# Table of gap between filled and empty levels, defect formation energy and maximum shift of a host atom for point defects in crystals that contain silicon

The calculations covered 10 point defects in crystals that contain silicon. They were done in SIESTA with LDA. The table records the gap between filled and empty levels, defect formation energy and maximum shift of a host atom for each.

```
crystal    crystal structure                                               defect  gap between filled and empty levels (eV)  defect formation energy (eV)  max. shift of a host atom (Å)
SiO2                P4_2/mnm                          O vacancy, cell of 23 atoms                                     3.737                         7.149                           0.08
Si3SnO8                 Cmmm  O vacancy (next to 2 Si and 1 Sn), cell of 23 atoms                                     2.800                         5.197                           0.57
Zn4SiGeO8                I-4           O vacancy (next to 1 Si), cell of 27 atoms                                     2.767                         5.492                           0.39
SiSn3O8                 Cmmm           O vacancy (next to 3 Sn), cell of 23 atoms                                     1.408                         4.391                           0.26
SiC                     P3m1           Si vacancy (site 5 of 5), cell of 39 atoms                                     0.426                         7.038                           0.29
Si7Sn                  P-43m   Sn-on-Si antisite (next to 4 Si), cell of 32 atoms                                     0.069                        -0.220                           0.18
Si3N4                  I-43d                     H interstitial, cell of 29 atoms                                     0.000                         2.559                           0.09
Mg8SiGe3               Pm-3m                    Ge interstitial, cell of 25 atoms                                     0.000                         1.545                           0.07
SiGe5N8                 R-3m           N vacancy (next to 4 Ge), cell of 27 atoms                                     0.000                         3.392                           0.16
HfPtSi          half-Heusler                         Si vacancy, cell of 23 atoms                                     0.000                         4.182                           0.07
```

Defect formation energy and gap between filled and empty levels tended to rise together. A higher defect formation energy usually came with a larger gap between filled and empty levels. The tendency failed for the N vacancy in SiGe5N8 and the Sn-on-Si antisite in Si7Sn. The N vacancy in SiGe5N8 had a higher defect formation energy (3.392 eV against -0.220 eV). But its gap between filled and empty levels of 0.000 eV was smaller than the 0.069 eV of the Sn-on-Si antisite in Si7Sn.